### Crystals of space group R-3: calculated band gaps

Gathered in the table are 15 crystals of space group R-3, together with their band gaps as calculated with VASP 6.6.1 using revTPSS. The geometries entering these calculations stem from an earlier relaxation with PBE. The mean atomic mass given in the table is not a calculated result but follows directly from the chemical formula.

| crystal | mean atomic mass (u) | band gap (eV) |
|---|---|---|
| La2HfPbO6 | 76.0 | 2.55 |
| GaFeO3 | 34.7 | 1.09 |
| La3LuO6 | 68.8 | 3.93 |
| La2TiPbO6 | 62.9 | 2.18 |
| Li2PtOsO6 | 49.5 | 0.00 |
| Li2IrReO6 | 48.8 | 0.19 |
| Li2IrOsO6 | 49.2 | 0.00 |
| ZrCdB2O6 | 32.1 | 3.84 |
| PdPt3Sb8 | 138.8 | 0.00 |
| ZrHgB2O6 | 40.9 | 2.36 |
| La3YO6 | 60.2 | 3.90 |
| La6LuYO12 | 64.5 | 3.90 |
| TiFeO3 | 30.3 | 0.00 |
| PdPt3Bi8 | 197.0 | 0.00 |
| Sn | 118.7 | 0.00 |

Those 5 crystals in the table that contain lanthanum show a mean band gap of 3.29 eV, the rest one of 0.75 eV. Within this table, the band gap and the mean atomic mass show no clear relation to each other.